**Values of mean nearest-neighbour distance and density for a set of crystals of space group Cmmm**

For 13 crystals of space group Cmmm, I calculated the mean nearest-neighbour distance and density with MACE-MPA-0 in MACE, and the results are in the table below. The mean atomic mass in the table is not a calculated result. It follows directly from the formula.

| crystal | mean nearest-neighbour distance (Å) | mean atomic mass (u) | density (g/cm³) |
|---|---|---|---|
| LaSn2 | 3.23 | 125.44 | 7.178 |
| FeCoPt2 | 2.68 | 126.23 | 15.175 |
| VW | 2.66 | 117.39 | 13.057 |
| Ga3Pt5 | 2.62 | 148.07 | 16.206 |
| Al3Ni | 2.62 | 34.91 | 4.141 |
| HfVSe4 | 2.54 | 90.89 | 6.304 |
| Fe5Pt | 2.51 | 79.05 | 10.300 |
| Zr3MoN4 | 2.27 | 53.21 | 7.510 |
| Sc3AlN4 | 2.18 | 27.23 | 4.198 |
| HfTi3N4 | 2.15 | 47.26 | 7.728 |
| Hf3O8 | 2.08 | 60.31 | 7.148 |
| Ta2NbRuO8 | 2.01 | 56.99 | 8.001 |
| GaAlN2 | 1.91 | 31.18 | 4.445 |

There is a tendency for a higher density to come with a higher mean atomic mass. Against this, HfTi3N4 has a higher density than HfVSe4 (7.728 g/cm³ against 6.304 g/cm³), while its mean atomic mass is lower: 47.26 u against 90.89 u.

It may look odd that HfVSe4 is less dense than HfTi3N4 when its atoms are heavier. They just take up more room, 23.941 Å³ per atom against 10.156 Å³, and density is mass divided by that volume. Although LaSn2 and Hf3O8 are nearly matched in density (7.178 g/cm³ and 7.148 g/cm³), their mean atomic mass is quite different, 125.44 u for LaSn2 and 60.31 u for Hf3O8.